Each row gives one of 6 crystals of three elements, with the net spin moment per atom and density calculated with RPBE in SIESTA.

```
crystal         structure  net moment per atom (μB)  density (g/cm³)
Ti3VO8              P-4m2                       0.1            3.792
TlNiF3   cubic perovskite                       0.0            7.165
TaCrO4               Cmmm                       0.5            7.306
FeCo2Ni            P4/mmm                       1.7            8.340
Fe2CoPd            P4/mmm                       2.0            8.761
MnFePt6            P4/mmm                       1.1           17.302
```

The density ranges from 3.792 g/cm³ for Ti3VO8 to 17.302 g/cm³ for MnFePt6. As a rule, the net spin moment per atom is larger where the density is higher, with some exceptions.

TlNiF3 has a higher density than Ti3VO8 (7.165 g/cm³ against 3.792 g/cm³). Its net spin moment per atom, at 0.0 μB, is nevertheless smaller than the 0.1 μB of Ti3VO8. The 3 crystals that contain iron have a mean density of 11.468 g/cm³. The others average 6.088 g/cm³.